Point defects in crystals that contain lead: maximum shift of a host atom, density of states near the Fermi level and defect formation energy

For this table we took 10 point defects in crystals that contain lead and ran r2SCAN calculations in the unnamed code to get their maximum shift of a host atom, density of states near the Fermi level and defect formation energy.

```
crystal	crystal structure	defect	max. shift of a host atom (Å)	DOS within 0.4 eV of the Fermi level (states/eV per atom)	defect formation energy (eV)
Ba2ScPbO6	Fm-3m	Sc-on-Ba antisite, cell of 30 atoms	0.95	0.70	-1.99
GePb4C3	P-4m2	C-on-Pb antisite (next to 2 C), cell of 32 atoms	0.65	0.19	-1.38
Si2Pb3C	I-4m2	Pb-on-Si antisite, cell of 30 atoms	0.29	0.22	0.21
Li7Pb2	Cmmm	Li vacancy (site 1 of 6), cell of 35 atoms	0.34	0.18	0.24
Si5Ge5Pb2	P3m1	H interstitial, cell of 37 atoms	0.46	0.12	1.11
ZrHf2MoPb2	Immm	Zr vacancy, cell of 35 atoms	0.27	0.58	2.55
Ag5Pb2O6	P-31m	Ag-on-Pb antisite, cell of 26 atoms	0.37	0.15	3.02
Ti4HgPbC2	P-6m2	C vacancy, cell of 31 atoms	0.10	0.52	3.43
Ca3La3Pb2	R-3m	Pb vacancy (site 2 of 2), cell of 31 atoms	0.09	0.85	3.58
Ba2CaNb4PbO12	I4/mmm	Pb-on-Ba antisite, cell of 40 atoms	0.24	0.30	4.65
```

Looking down the defect formation energy column, the Pb-on-Ba antisite in Ba2CaNb4PbO12 came out on top with 4.65 eV, while the Sc-on-Ba antisite in Ba2ScPbO6 was at the other end with -1.99 eV. Crystals whose maximum shift of a host atom was larger usually had a defect formation energy that was lower, with some exceptions. Take the H interstitial in Si5Ge5Pb2 and the Pb-on-Si antisite in Si2Pb3C. The H interstitial in Si5Ge5Pb2 had a larger maximum shift of a host atom (0.46 Å vs. 0.29 Å) but a higher defect formation energy (1.11 eV vs. 0.21 eV), which went against the trend.

The defects were neutral, and their energies were for atoms exchanged with the pure elements.